**Calculated net spin moment per atom and density of crystals that contain vanadium**

Calculations with PBE in GPAW gave the net spin moment per atom and density of 8 crystals that contain vanadium, which are listed in the table. No calculation was needed for the mean atomic mass, which followed from the formula.

| crystal | structure | net moment per atom (μB) | mean atomic mass (u) | density (g/cm³) |
|---|---|---|---|---|
| Ta2NbV2CrC4 | Pm | 0.0 | 65.67 | 9.5 |
| VClF2 | P4/mmm | 0.5 | 31.10 | 2.9 |
| ZrHfVN3 | P-3m1 | 0.1 | 60.45 | 9.2 |
| Hf3VCN3 | Amm2 | 0.1 | 80.06 | 11.7 |
| VNiSi | half-Heusler | 0.3 | 45.91 | 5.5 |
| VO2 | P4_2nm | 0.0 | 27.65 | 4.6 |
| Ta3VS10 | P4mm | 0.1 | 65.31 | 3.2 |
| HfVH3 | Cmcm | 0.1 | 46.49 | 8.9 |

Of all entries, Hf3VCN3 gave the highest density (11.7 g/cm³) and VClF2 the lowest (2.9 g/cm³). A higher density tended to go with a higher mean atomic mass.

VNiSi and Ta3VS10 went against this tendency. VNiSi had the higher density (5.5 g/cm³ against 3.2 g/cm³), yet its mean atomic mass (45.91 u) was lower than that of Ta3VS10 (65.31 u). Density is mean atomic mass divided by volume per atom. For Ta3VS10 the heavier atoms were outweighed by a larger volume per atom, 33.456 Å³ compared with 13.780 Å³ for VNiSi, so Ta3VS10 was the less dense of the two. The mean density was 9.9 g/cm³ for the 3 crystals that contain hafnium and 5.1 g/cm³ for all other entries.

PBE usually gives volumes slightly larger than measured, and so densities slightly too low.